Calculations with PBEsol+D3(BJ) in SIESTA were carried out for 6 films that contain sulfur, and the resulting ionisation energy, electron affinity and band gap are tabulated below. All structures used here had been relaxed beforehand, with PBE.

| crystal | crystal structure | film | ionisation energy (eV) | electron affinity (eV) | band gap (eV) |
|---|---|---|---|---|---|
| MgZn3Se2S2(11-20) | P3m1 | 4.0 Å | 6.285 | 3.1 | 3.2 |
| Mg2SeS(11-20) | R3m | 8.3 Å | 6.200 | 3.3 | 2.9 |
| ZnS(11-20) | R3m | 3.8 Å | 6.150 | 2.6 | 3.5 |
| Zn3HgS4(010) | Cm | 5.9 Å | 5.940 | 3.5 | 2.4 |
| BaAg2SnS4(001) | I222 | 12.5 Å | 4.996 | 4.0 | 1.0 |
| LaSO(110) | Cmce | 5.4 Å | 3.872 | 1.7 | 2.2 |

- At one end of the range lies ZnS(11-20), whose band gap of 3.5 eV is the largest in the table. At the other end lies BaAg2SnS4(001), with 1.0 eV.
- On the whole, a larger band gap is accompanied by a higher ionisation energy, though some exceptions occur.
- The trend does not hold for ZnS(11-20) and MgZn3Se2S2(11-20): although ZnS(11-20) has the larger band gap of the two (3.5 eV against 3.2 eV), its ionisation energy of 6.150 eV is lower than the 6.285 eV of MgZn3Se2S2(11-20).
- The table may be divided into the 3 crystals that contain zinc and the others. The mean band gap is 3.0 eV in the first group and 2.0 eV in the second.